Here we list 12 crystals of space group P3m1 together with their net spin moments per atom. The values are results of LDA calculations that we run in GPAW 26.7.0. The crystal structures used here are relaxed beforehand with PBE. The mean atomic mass is not a calculated result. It follows from the formula.

| crystal | mean atomic mass (u) | net moment per atom (μB) |
|---|---|---|
| Mn2TeSe | 79.11 | 2.454 |
| MnCoPd | 73.43 | 1.751 |
| MnCoPt | 102.98 | 1.622 |
| Co10NiIr | 70.02 | 1.399 |
| Co10NiCu | 59.30 | 1.369 |
| MnCoNi | 57.52 | 1.149 |
| MnCuSe2 | 69.11 | 1.039 |
| Co3Rh2Ru | 80.61 | 0.795 |
| NbCrN2 | 43.23 | 0.319 |
| TaNb4CrN6 | 57.38 | 0.000 |
| TiMoN2 | 42.96 | 0.000 |
| GaCuO2 | 41.32 | 0.000 |

Most crystals that have a higher mean atomic mass also show a larger net spin moment per atom. Compare Co3Rh2Ru with Co10NiIr: Co3Rh2Ru has the higher mean atomic mass, 80.61 u against 70.02 u, while its net spin moment per atom of 0.795 μB is smaller than the 1.399 μB of Co10NiIr.

We see the same break for MnCoPt compared with Mn2TeSe. The mean atomic mass of MnCoPt is higher, at 102.98 u against 79.11 u for Mn2TeSe, while its net spin moment per atom is smaller, at 1.622 μB against 2.454 μB. For the 3 crystals that contain nitrogen, the mean net spin moment per atom is 0.106 μB. For all others it is 1.286 μB. We see no steady trend of the net spin moment per atom in the series MnCoNi 1.149 μB, MnCoPd 1.751 μB, MnCoPt 1.622 μB, although only one element moves down its group.